## Density and mean nearest-neighbour distance of crystals of space group Cm from calculation

The density and mean nearest-neighbour distance shown in the table for 13 crystals of space group Cm are not measured but computed, using PBE as implemented in SIESTA. Unlike the other columns, the mean atomic mass is not computed from the calculations. It is fixed by the formula alone.

| crystal | density (g/cm³) | mean atomic mass (u) | mean nearest-neighbour distance (Å) |
|---|---|---|---|
| Nb3V3CN5 | 7.2 | 42.80 | 2.1161 |
| Al2AsP | 3.0 | 39.96 | 2.4209 |
| Nb4C4N | 6.6 | 48.19 | 2.1525 |
| AlGaCd3SnO8 | 6.1 | 48.62 | 2.0340 |
| Si5Ge8Sn3 | 4.5 | 67.35 | 2.4825 |
| CrMoCN | 7.4 | 43.49 | 2.0127 |
| SiGeSn | 4.5 | 73.14 | 2.4964 |
| YAl2Ga2N5 | 5.5 | 35.24 | 2.0453 |
| HfTaNb5N7 | 9.9 | 65.86 | 2.1825 |
| ZnCd4SeS4 | 4.7 | 72.22 | 2.5076 |
| AlGaO3 | 4.6 | 28.94 | 1.8496 |
| YGa2N3 | 5.3 | 45.06 | 2.0216 |
| MnH4BrClO2 | 2.6 | 22.92 | 1.3995 |

The two ends of the table in density are HfTaNb5N7, with 9.9 g/cm³, and MnH4BrClO2, with 2.6 g/cm³, the former having the highest density and the latter the lowest density. No clear trend emerges when the mean atomic mass is set against the density for the crystals listed here. PBE usually gives volumes slightly larger than measured ones, and so densities that are slightly too low.